Calculations with LDA in Quantum ESPRESSO supplied the elastic constant C12, density and elastic constant C11 shown for the 19 crystals of three elements in this table.

| crystal | C12 (GPa) | density (g/cm³) | C11 (GPa) |
|---|---|---|---|
| ScInO3 (P6_3/mmc) | 188.10 | 5.60 | 287 |
| BaZrO3 (I4/mcm) | 104.71 | 6.42 | 283 |
| Ti2VC3 (I4/mmm) | 202.42 | 5.45 | 566 |
| TiAlCu2 (Heusler) | 143.90 | 6.57 | 204 |
| CdPb2S3 (P-3m1) | 56.08 | 7.57 | 109 |
| TaNi2Pb (Heusler) | 189.70 | 14.50 | 217 |
| ZrGeO4 (I-4m2) | 106.77 | 5.18 | 331 |
| MgBe2P2 (P-3m1) | 49.47 | 2.53 | 211 |
| ScAlCu2 (Heusler) | 107.45 | 5.98 | 180 |
| Ag3AuS2 (R32) | 84.21 | 7.44 | 102 |
| AlInO3 (P6_3/mmc) | 167.78 | 5.95 | 321 |
| Ca2PCl (R-3m) | 27.78 | 2.61 | 89 |
| AlRu2W (Heusler) | 281.21 | 12.49 | 317 |
| Zn4TeO7 (F-43m) | 144.43 | 5.33 | 171 |
| Sr2CaF6 (P-3m1) | 65.75 | 4.25 | 139 |
| CaTiO3 (cubic perovskite) | 107.85 | 4.11 | 405 |
| CaMgGe (half-Heusler) | 20.02 | 3.15 | 105 |
| In2AsP (I-42d) | 52.16 | 5.36 | 92 |
| B6Sb5P (P3m1) | 55.09 | 5.93 | 251 |

As a rule, though with exceptions, a crystal whose elastic constant C12 is higher also has a higher elastic constant C11. Not every pair follows it, however. For TaNi2Pb the elastic constant C12 is 189.70 GPa and for ZrGeO4 it is 106.77 GPa, so TaNi2Pb has the higher elastic constant C12, but its elastic constant C11 of 217 GPa is lower than the 331 GPa found for ZrGeO4.